Computed values for point defects in crystals that contain arsenic: distance to the site's neighbours and change in volume per atom

The table lists the distance to the site's neighbours and change in volume per atom of 13 point defects in crystals that contain arsenic. All values were calculated with PBEsol in VASP.

| crystal | crystal structure | defect | mean distance to neighbours (Å) | change in volume (%) |
|---|---|---|---|---|
| GaInSbAs | Pmm2 | Sn-doped, cell of 32 atoms | 2.761 | 2.099 |
| Ga3In2Sb2As3 | R3m | Si-doped, cell of 30 atoms | 2.502 | -1.781 |
| Al4SbAs3 | P-42m | 12.5% Si, +1.5% biaxial strain in the (001) plane | 2.508 | -0.603 |
| NbAs | I4_1md | Zr-doped, cell of 36 atoms | 2.654 | 0.824 |
| Ga2InAs2P | Imm2 | 25% S | 2.509 | 0.864 |
| Al2Ga3As2P3 | Cm | 16.7% Mg | 2.514 | 0.882 |
| In5As4P | R3m | Sn-doped, cell of 30 atoms | 2.661 | 0.790 |
| Ga3AsP2 | Cmc2_1 | 8.33% Zn | 2.370 | -0.458 |
| Ga3In2As5 | R3m | 20% Si | 2.544 | -1.192 |
| GaTlAsP | Pmm2 | 25% C, −0.75% biaxial strain in the (001) plane | 2.174 | -3.496 |
| Nb3AsP2 | Imm2 | 16.7% Pb | 2.725 | 1.531 |
| AlIn2Sb2As | P3m1 | Ge-doped, +2% biaxial strain in the (0001) plane, cell of 24 atoms | 2.659 | -0.599 |
| Al6As5P | P3m1 | Be-doped, cell of 36 atoms | 2.274 | -1.569 |

Of all entries, the change in volume per atom of Sn-doped GaInSbAs is largest (2.099 %). That of GaTlAsP with 25% C is smallest (-3.496 %). When the crystals are compared, a larger change in volume per atom is usually matched by a larger distance to the site's neighbours. Ga2InAs2P with 25% S is an exception. Its change in volume per atom is larger than that of Ge-doped AlIn2Sb2As (0.864 % against -0.599 %). Yet its distance to the site's neighbours, 2.509 Å, is smaller than that of Ge-doped AlIn2Sb2As, 2.659 Å.